The table below lists the elastic constant C12, elastic constant C33 and volume per atom of 8 crystals that contain yttrium, as calculated with PBEsol in VASP 6.6.1.

| crystal | structure | C12 (GPa) | C33 (GPa) | volume per atom (Å³) |
|---|---|---|---|---|
| YHg2 | P6/mmm | 71.07 | 88.91 | 23.1 |
| YCdPt | I4mm | 93.33 | 144.65 | 20.4 |
| Y2SeO2 | P-3m1 | 85.60 | 204.66 | 16.9 |
| RbYF4 | R-3m | 48.51 | 79.94 | 16.7 |
| YOs2Si2 | I4/mmm | 110.32 | 274.78 | 16.4 |
| YCuO2 | R-3m | 68.64 | 288.70 | 15.1 |
| YScGaN3 | P3m1 | 140.16 | 378.13 | 11.6 |
| YSc2AlN4 | R-3m | 127.13 | 433.63 | 11.2 |

As a rule, those crystals whose elastic constant C33 is higher have a volume per atom that is smaller. Not every crystal fits. YCdPt has a higher elastic constant C33 than RbYF4 (144.65 GPa against 79.94 GPa), but a larger volume per atom (20.4 Å³ against 16.7 Å³).